Table of band gap, Young's modulus, volume per atom and bulk modulus for crystals that contain gallium

The table below lists the band gap, Young's modulus, volume per atom and bulk modulus of 9 crystals that contain gallium, all calculated with rVV10 in the unnamed plane-wave code.

```
crystal            band gap (eV)  Young's modulus (GPa)  volume per atom (Å³)  bulk modulus (GPa)
Ga2SeS (Cm)                 0.69                     48                 24.01               32.99
Ga2Se5 (C2/m)               0.87                     36                 25.77               24.25
Ga4Te3S (Cm)                0.41                     40                 29.32               26.95
Ga2TeSe2 (R-3m)             0.00                     27                 24.82               38.46
Ga2TeSe (R3m)               0.25                     42                 28.52               28.89
GaSe (R3m)                  0.31                     45                 25.63               31.38
AlGa2B2N5 (Imm2)            2.99                    353                  9.11              223.54
GaS (R3m)                   1.12                     52                 22.34               35.54
GaInGe2Te6 (P312)           0.00                     33                 32.05               27.50
```

A larger band gap tends to go with a higher Young's modulus, although not in every case. One exception is Ga2Se5 against GaSe: Ga2Se5 has the larger band gap (0.87 eV against 0.31 eV), yet its Young's modulus is lower, at 36 GPa compared with 45 GPa. Taking only the 4 crystals that contain tellurium, the mean band gap is 0.16 eV. For the others it is 1.20 eV.